### Crystals of four elements: elastic constant C44 and bulk modulus

The elastic constant C44 and bulk modulus given here for 10 crystals of four elements are computed values. They come from MACE-MPA-0 calculations carried out with MACE. The column for mean atomic mass needs no calculation. The formula of each crystal determines it.

```
crystal      structure  C44 (GPa)  mean atomic mass (u)  bulk modulus (GPa)
ZrTiNbN3          P3m1        155                  45.7                 269
Zr3HfCr2N6       P-3m1         78                  53.3                 202
TaNbCo8Mo2        P3m1         77                  78.1                 220
TaNbSiC         P4/mmm         67                  78.5                 213
SnPbB2O6           R-3         40                  44.4                 109
Ga3CuAs2Se2      P-4m2         39                  72.6                  60
LiPb2BiO6           R3         37                  72.6                  75
MgZnHgO3          P3m1         20                  56.4                  95
KZn4PO3          P-6m2         14                  42.2                  67
K2SrC2O6          R-3m         13                  26.0                  40
```

Of all crystals listed, ZrTiNbN3 has the highest bulk modulus (269 GPa). K2SrC2O6 has the lowest bulk modulus (40 GPa). There is a tendency for elastic constant C44 and bulk modulus to move in the same direction. Crystals with a higher elastic constant C44 mostly show a higher bulk modulus. Compare Ga3CuAs2Se2 with MgZnHgO3. The elastic constant C44 is 39 GPa for Ga3CuAs2Se2 and 20 GPa for MgZnHgO3. The bulk modulus, however, is 60 GPa for Ga3CuAs2Se2 and 95 GPa for MgZnHgO3, so that of Ga3CuAs2Se2 is lower. Of the crystals listed, 3 contain niobium. These have a mean bulk modulus of 234 GPa, compared with 93 GPa for the remainder.